### Results: mean nearest-neighbour distance and basal-plane Drude plasma energy of crystals of space group P4/nmm

For 20 crystals of space group P4/nmm, we calculated the mean nearest-neighbour distance and basal-plane Drude plasma energy with PBE in VASP 6.6.1, and the results are collected below.

```
crystal  mean nearest-neighbour distance (Å)  basal-plane Drude plasma energy (eV)
ZrCd                                   3.116                                   4.8
HfCd                                   3.067                                   4.8
TaNb                                   2.866                                   8.1
AuPt                                   2.821                                   6.1
TaMo                                   2.774                                   7.5
TaRe                                   2.746                                   5.1
RhIr                                   2.717                                   8.9
TaPd                                   2.715                                   5.3
PtRh                                   2.708                                   7.6
AgMo                                   2.706                                   5.3
VW                                     2.659                                   7.0
TiCu                                   2.606                                   4.5
CuPt                                   2.589                                   7.1
FeMo                                   2.580                                   5.3
PdSiGe                                 2.568                                   7.4
AlCu                                   2.563                                   8.7
NiTc                                   2.552                                   7.3
CoCu                                   2.474                                   6.6
TiS                                    2.469                                   5.0
NiPdGe                                 2.419                                   3.3
```

The table shows no clear relationship between the mean nearest-neighbour distance and the basal-plane Drude plasma energy.